The table lists the work function, surface energy and net spin moment per atom of 8 films that contain nickel. All values were calculated with PBE in Quantum ESPRESSO.

```
crystal         crystal structure    film  work function (eV)  surface energy (J/m²)  net moment per atom (μB)
CoNiCuSn(010)              P2_1/m   4.3 Å                 4.5                   1.09                       0.5
InNi3(111)             Cu3Au type   8.6 Å                 4.6                   1.26                       0.2
NiPdPt2(110)                 Pmmm   6.7 Å                 5.4                   1.54                       0.5
MgNiO2(11-20)                R-3m   9.0 Å                 4.1                   1.80                       0.5
MnNi2(110)                 I4/mmm   3.7 Å                 4.6                   1.89                       1.8
FeNi2Pt(11-20)              P-6m2   6.6 Å                 4.6                   1.99                       1.2
FeNiPt2(110)               P4/mmm   5.8 Å                 5.1                   2.10                       1.2
Co2NiIr(100)               P2_1/m  15.4 Å                 4.7                   2.52                       1.2
```

Co2NiIr(100) has the highest surface energy in the table, 2.52 J/m². CoNiCuSn(010) has the lowest surface energy, 1.09 J/m². In most cases a larger net spin moment per atom goes with a higher surface energy. This is a tendency, not a law. An exception: MnNi2(110) has a larger net spin moment per atom than FeNiPt2(110) (1.8 μB against 1.2 μB). Its surface energy is lower all the same (1.89 J/m² against 2.10 J/m²).